Consider the following 7 crystals of space group P2_13 that contain silicon. Their Young's modulus and lattice parameter a were calculated using MACE at the MACE-MPA-0 level, and the results are given in the table.

| crystal | Young's modulus (GPa) | a (Å) |
|---|---|---|
| CoSi | 338.1 | 4.4124 |
| FeSi | 310.2 | 4.4132 |
| NiSi | 175.7 | 4.4749 |
| RuSi | 289.6 | 4.7219 |
| IrSi | 307.9 | 4.7258 |
| OsSi | 215.2 | 4.7568 |
| PdSi | 65.5 | 4.8379 |

Crystals with a larger lattice parameter a tend, on the whole, to have a lower Young's modulus. Compare IrSi with NiSi. The lattice parameter a of IrSi is larger (4.7258 Å against 4.4749 Å), while its Young's modulus is higher (307.9 GPa against 175.7 GPa).